Mean nearest-neighbour distance and surface energy of films with (110) faces from calculation

We calculated the mean nearest-neighbour distance and surface energy of 18 films with (110) faces with MACE-MPA-0 in MACE 0.3.16. The results are collected in the table.

| crystal | crystal structure | film | mean nearest-neighbour distance (Å) | surface energy (J/m²) |
|---|---|---|---|---|
| WMoN(110) | Imma | 7.4 Å | 2.05 | 2.346 |
| ZnCdO2(110) | P4/mmm | 11.5 Å | 2.22 | 0.357 |
| ZnS(110) | zinc blende | 3.8 Å | 2.27 | 0.330 |
| Ni2Cu3(110) | I4/mmm | 7.0 Å | 2.46 | 1.767 |
| MnNiSb(110) | half-Heusler | 10.4 Å | 2.52 | 1.091 |
| AgSe(110) | zinc blende | 19.0 Å | 2.58 | 0.169 |
| LuNiSb(110) | half-Heusler | 8.7 Å | 2.62 | 1.128 |
| Cr3Te(110) | Fm-3m | 4.2 Å | 2.64 | 0.582 |
| W4Mo(110) | C2/m | 8.5 Å | 2.66 | 3.595 |
| LiAg2Ge(110) | Heusler | 4.5 Å | 2.74 | 0.611 |
| HfW(110) | CsCl type | 9.3 Å | 2.78 | 2.178 |
| Ta(110) | bcc | 9.3 Å | 2.81 | 2.193 |
| Ti(110) | fcc | 14.3 Å | 2.82 | 1.884 |
| LaSb(110) | rock salt | 9.1 Å | 3.17 | 0.896 |
| TlPbI3(110) | Cmcm | 4.4 Å | 3.21 | 0.161 |
| BaSe(110) | rock salt | 13.9 Å | 3.23 | 0.595 |
| LaHg(110) | CsCl type | 8.3 Å | 3.35 | 0.637 |
| CsI(110) | rock salt | 16.7 Å | 3.83 | 0.180 |

Among these crystals, the mean nearest-neighbour distance is largest for CsI(110), at 3.83 Å, and smallest for WMoN(110), at 2.05 Å. A plot of the mean nearest-neighbour distance against the surface energy would show no clear trend for this set.